Calculated values (MACE-MPA-0+D3(BJ), MACE) of the defect formation energy, maximum shift of a host atom and outward shift of the neighbours are tabulated for 7 point defects in crystals that contain titanium.

```
crystal     crystal structure                                             defect  defect formation energy (eV)  max. shift of a host atom (Å)  mean outward shift of neighbours (Å)
Ba2ZrTiO6                Pmm2                Zr-on-Ti antisite, cell of 40 atoms                         −0.69                           0.15                                  0.10
TiNiSn           half-Heusler                       Ni vacancy, cell of 23 atoms                          2.17                           0.07                                 −0.05
Ti2Sn2SeS7               P3m1  Sn-on-Ti antisite (next to 6 S), cell of 36 atoms                          2.65                           0.11                                  0.11
HfTi3O8                  Immm          O vacancy (site 1 of 3), cell of 35 atoms                          4.98                           0.29                                  0.24
ZrTi3O8                  C222          O vacancy (site 2 of 3), cell of 35 atoms                          5.05                           0.30                                  0.23
Ti3GeO8                  P2/m         Ti vacancy (site 2 of 2), cell of 47 atoms                         13.74                           0.17                                  0.12
BaSrTi2O6                P4mm         Ti vacancy (site 1 of 2), cell of 29 atoms                         14.15                           0.28                                  0.12
```

A larger maximum shift of a host atom tends to go with a larger outward shift of the neighbours, though not in every case. Against the tendency, the outward shift of the neighbours of the Zr-on-Ti antisite in Ba2ZrTiO6 is smaller than that of the Sn-on-Ti antisite in Ti2Sn2SeS7 (0.10 Å against 0.11 Å), although the Zr-on-Ti antisite in Ba2ZrTiO6 has the larger maximum shift of a host atom (0.15 Å against 0.11 Å). The largest maximum shift of a host atom in the table is found for the O vacancy in ZrTi3O8 (0.30 Å), the smallest for the Ni vacancy in TiNiSn (0.07 Å).